## Calculated work function, surface energy and density of states near the Fermi level of films with (010) faces

Calculations with PBEsol in GPAW with local orbitals provided the work function, surface energy and density of states near the Fermi level for the 9 films with (010) faces in the following table.

\begin{tabular}{lrrrrr}
\hline
crystal & crystal structure & film & work function (eV) & surface energy (J/m²) & DOS within 0.2 eV of the Fermi level (states/eV per atom) \\
\hline
Co2P(010) & Pnma & 5.2 Å & 4.5 & 3.0 & 1.321 \\
Ti2SiGe(010) & C2/m & 3.6 Å & 4.2 & 1.7 & 1.120 \\
ZrHfIn2(010) & P2\_1/m & 6.1 Å & 4.3 & 1.5 & 0.964 \\
BiSbTe4(010) & C2/m & 6.9 Å & 4.5 & 0.5 & 0.567 \\
Ti2Si3Ge(010) & P2/c & 8.3 Å & 4.5 & 1.7 & 0.551 \\
RuWP2(010) & Pmn2\_1 & 5.8 Å & 4.8 & 2.5 & 0.524 \\
PbBi(010) & P2\_1/m & 13.4 Å & 3.9 & 0.5 & 0.493 \\
CoB(010) & Cmcm & 14.3 Å & 4.9 & 3.2 & 0.487 \\
GaAlSb2(010) & Cm & 11.0 Å & 4.2 & 0.5 & 0.370 \\
\hline
\end{tabular}

There is a tendency for the surface energy to be higher where the work function is larger. This does not hold for BiSbTe4(010) and Ti2SiGe(010). The work function of BiSbTe4(010) is larger (4.5 eV against 4.2 eV), while its surface energy is lower (0.5 J/m² against 1.7 J/m²). Of all entries, CoB(010) has the largest work function (4.9 eV) and PbBi(010) the smallest (3.9 eV).